Table: mean nearest-neighbour distance, formation energy and density, crystals of space group Pmn2_1

For each of 15 crystals of space group Pmn2_1, the mean nearest-neighbour distance, formation energy and density were calculated with PBEsol, using VASP, and are entered in the table.

```
crystal,mean nearest-neighbour distance (Å),formation energy (eV/atom),density (g/cm³)
In6FeOs,2.6126,0.020,9.1
Ag3PSe4,2.3691,-0.073,6.0
Hg2TeS,2.6048,-0.128,7.8
NiPdB,1.9992,-0.180,8.9
TaWTe4,2.7546,-0.238,9.6
NbCo2SbS2,2.3092,-0.329,6.9
CdHgS2,2.5316,-0.394,6.2
Ni4SiGe3,2.3096,-0.421,7.8
NiPdSi2,2.3339,-0.562,6.9
HfMoS5,2.3099,-0.604,4.1
VCo2MoSi2,2.3211,-0.616,7.4
Mg2TeS,2.5308,-1.082,3.2
AgAsF4,2.0716,-1.587,5.6
HfMoO5,1.8777,-2.598,6.0
CaMgO2,2.0798,-2.797,3.0
```

Range of density: from 3.0 g/cm³ for CaMgO2 up to 9.6 g/cm³ for TaWTe4. There is a general tendency here for a higher density to go with a higher formation energy. The trend fails for Ni4SiGe3 and Ag3PSe4. Although the density of Ni4SiGe3 is higher (7.8 g/cm³, against 6.0 g/cm³), its formation energy is lower, at -0.421 eV/atom against -0.073 eV/atom.